# The maximum atomic spin moment and gap between filled and empty levels of point defects in crystals that contain silver

Using the unnamed code at the HISS level, we obtain the maximum atomic spin moment and gap between filled and empty levels for 6 point defects in crystals that contain silver. The table below summarizes them. We take the crystal structures from relaxations carried out beforehand with r2SCAN.

| crystal | crystal structure | defect | max. spin moment of an atom (μB) | gap between filled and empty levels (eV) |
|---|---|---|---|---|
| In5AgSe4S4 | P-42m | N-doped, cell of 28 atoms | 0.79 | 1.42 |
| Mg2InAgS4 | I-42m | 5% Bi | 0.33 | 1.44 |
| MgAg2GeTe4 | I-42m | Mg-on-Ge antisite, cell of 32 atoms | 0.16 | 0.00 |
| Ga2Ag2Te3S | C2 | Sb-doped, cell of 32 atoms | 0.29 | 0.79 |
| Ag6TeO6 | R-3 | Ag vacancy, cell of 25 atoms | 0.13 | 0.00 |
| Cu2AgAsS4 | I-42m | S-on-As antisite, cell of 40 atoms | 0.15 | 0.89 |

As a rule, though not without exception, the crystals with the larger maximum atomic spin moment also show the larger gap between filled and empty levels. N-doped In5AgSe4S4 and Mg2InAgS4 with 5% Bi depart from the trend. With a maximum atomic spin moment of 0.79 μB, N-doped In5AgSe4S4 exceeds Mg2InAgS4 with 5% Bi (0.33 μB), yet the gap between filled and empty levels of N-doped In5AgSe4S4, 1.42 eV, is smaller than that of Mg2InAgS4 with 5% Bi, 1.44 eV. Averaged over the 3 crystals that contain tellurium, the gap between filled and empty levels is 0.26 eV. For the rest of the table it is 1.25 eV.